### Summary of surface energy and mean nearest-neighbour distance for films with (11-20) faces

All values in the table are calculated. They cover the surface energy and mean nearest-neighbour distance of 19 films with (11-20) faces and come from MACE-MPA-0 runs in MACE 0.3.16.

```
crystal           crystal structure    film  surface energy (J/m²)  mean nearest-neighbour distance (Å)
AlGaO3(11-20)                   R-3   7.4 Å                  1.516                                1.853
ZnGeO3(11-20)                   R-3  10.0 Å                  1.014                                1.903
InAlN2(11-20)                   R3m  10.0 Å                  1.291                                1.926
Mg3ZnO4(11-20)                 P3m1   4.9 Å                  1.257                                1.931
ZnSnN2(11-20)                   R3m   8.5 Å                  1.059                                2.023
HfNbCrN3(11-20)                P3m1   9.5 Å                  2.021                                2.088
In2O3(11-20)                   R-3c   5.5 Å                  1.155                                2.109
Ta2C(11-20)               CdI2 type   4.6 Å                  3.046                                2.112
GaP(11-20)                 wurtzite   3.8 Å                  0.637                                2.310
Al2Co(11-20)              CdI2 type   5.5 Å                  1.539                                2.340
Ga2AsP(11-20)                   R3m   4.0 Å                  0.582                                2.356
Al3In2P5(11-20)                 R3m   4.0 Å                  0.584                                2.369
LiMnS2(11-20)                  R-3m   7.0 Å                  0.502                                2.374
Ga4SbAsP2(11-20)                R3m   4.0 Å                  0.480                                2.402
AlCoAg(11-20)                  P3m1   5.6 Å                  1.135                                2.427
Al4GaSb5(11-20)                 R3m   8.7 Å                  0.500                                2.664
CrAgTe2(11-20)                  R3m   6.2 Å                  0.350                                2.703
Cd3Te2Se(11-20)                P3m1   4.6 Å                  0.151                                2.706
RbLuSe2(11-20)                 R-3m   4.2 Å                  0.381                                2.883
```

The surface energy generally runs against the mean nearest-neighbour distance: where one is larger, the other is usually lower. The tendency does not hold for Al2Co(11-20) against ZnGeO3(11-20): the mean nearest-neighbour distance is larger for Al2Co(11-20) (2.340 Å against 1.903 Å), whereas its surface energy is higher (1.539 J/m² against 1.014 J/m²). A second case of this kind involves Ta2C(11-20) and InAlN2(11-20): with a mean nearest-neighbour distance of 2.112 Å against 1.926 Å, Ta2C(11-20) has the larger mean nearest-neighbour distance of the two, but a surface energy of 3.046 J/m², which is higher than the 1.291 J/m² found for InAlN2(11-20). Ta2C(11-20) has the highest surface energy in the table (3.046 J/m²), and Cd3Te2Se(11-20) the lowest surface energy (0.151 J/m²). The mean nearest-neighbour distance hardly separates In2O3(11-20) (2.109 Å) from Ta2C(11-20) (2.112 Å), yet their surface energies are 1.155 J/m² and 3.046 J/m².